All values in the table come from r2SCAN+D3(BJ)-ATM calculations in the unnamed plane-wave code, and they cover the band gap, surface energy and electron affinity of 8 films with (11-20) faces.

| crystal | crystal structure | film | band gap (eV) | surface energy (J/m²) | electron affinity (eV) |
|---|---|---|---|---|---|
| Zr2AuIrSn2(11-20) | R3m | 4.5 Å | 0.26 | 1.80 | 3.9 |
| BP(11-20) | R-3m | 8.1 Å | 0.50 | 2.30 | 5.0 |
| CsCd4P3(11-20) | R-3m | 8.7 Å | 0.82 | 0.55 | 3.3 |
| MgZnO2(11-20) | R-3m | 7.5 Å | 1.24 | 2.30 | 3.6 |
| ScInN2(11-20) | P3m1 | 3.6 Å | 1.82 | 1.61 | 2.8 |
| MgZn2O3(11-20) | P3m1 | 8.2 Å | 2.17 | 1.41 | 3.6 |
| CuScO2(11-20) | R-3m | 9.6 Å | 2.58 | 1.35 | 1.7 |
| LaAlO3(11-20) | R-3c | 10.7 Å | 4.26 | 1.71 | 2.2 |

Crystals with a larger electron affinity mostly have a smaller band gap, though not in every case. Against this, MgZn2O3(11-20) has a larger electron affinity than CsCd4P3(11-20) (3.6 eV against 3.3 eV), while its band gap is larger: 2.17 eV against 0.82 eV.